**On the formation energy and mean nearest-neighbour distance of crystals of space group C2/m**

The table below collects the formation energy and mean nearest-neighbour distance of 17 crystals of space group C2/m, all of them calculated with SevenNet-0 in SevenNet.

| crystal | formation energy (eV/atom) | mean nearest-neighbour distance (Å) |
|---|---|---|
| SrCaNi4As4 | -0.6780 | 2.5248 |
| MgZnSiSe4 | -0.5434 | 2.4048 |
| Zr3HfO8 | -3.3599 | 2.2089 |
| Ge3Sb2Te3Se3 | -0.1383 | 2.7785 |
| Co3NiIr2 | 0.0371 | 2.5222 |
| HfTiN2 | -1.8058 | 2.1397 |
| HfTaRu2O8 | -2.0912 | 2.0188 |
| YSc4InN6 | -1.5495 | 2.2544 |
| Ba2LaNbO6 | -3.0225 | 2.2128 |
| HfZn3AlGa2 | -0.1567 | 2.7952 |
| ScGa2In3N6 | -0.1990 | 2.2435 |
| Li5SbO5 | -1.9103 | 1.9989 |
| ZrSiGe2O8 | -2.2370 | 1.8700 |
| Sr2ZrGeO6 | -2.7824 | 2.0788 |
| Sr2ZrSnO6 | -2.7831 | 2.1795 |
| Zr2HfN3 | -1.7397 | 2.2712 |
| BaSrO4 | -1.8601 | 1.8710 |

Comparing the formation energy with the mean nearest-neighbour distance, one finds that the two mostly rise together, a higher formation energy going with a larger mean nearest-neighbour distance in most of the table. The tendency does not hold everywhere. Compared with Zr3HfO8, BaSrO4 has the higher formation energy (-1.8601 eV/atom against -3.3599 eV/atom) but a mean nearest-neighbour distance that is smaller, 1.8710 Å against 2.2089 Å. Of the crystals listed, HfZn3AlGa2 has the largest mean nearest-neighbour distance, 2.7952 Å, and ZrSiGe2O8 the smallest, at 1.8700 Å.